For 9 crystals that contain oxygen, the maximum atomic spin moments were computed at the PBE+U level in SIESTA 5.4.2 and are listed here. Before these calculations, all structures had already been relaxed with PBE. The mean atomic mass in the table was taken from the formula, not calculated.

| crystal | structure | max. spin moment of an atom (μB) | mean atomic mass (u) |
|---|---|---|---|
| La2NiSnO6 | P2_1/c | 1.7 | 55 |
| V2Cu2O7 | C2/m | 0.7 | 31 |
| LiHf2FeO6 | R3 | 4.3 | 52 |
| Nb2NiSnO8 | C2/m | 1.7 | 41 |
| Li5VP2O9 | I4/mcm | 1.9 | 17 |
| SrNbCrPbO6 | F-43m | 2.8 | 54 |
| LiMnAsO4 | Pnma | 4.7 | 29 |
| MnFe2O4 | spinel | 4.3 | 33 |
| Hf2FeAgO6 | R3 | 4.3 | 62 |

In this table, the mean atomic mass and the maximum atomic spin moment showed no clear relation to each other. Of the crystals in the table, LiMnAsO4 had the largest maximum atomic spin moment (4.7 μB) and V2Cu2O7 the smallest maximum atomic spin moment (0.7 μB). Averaged over the 3 crystals that contain iron, the maximum atomic spin moment was 4.3 μB. For the remaining crystals the mean was 2.2 μB.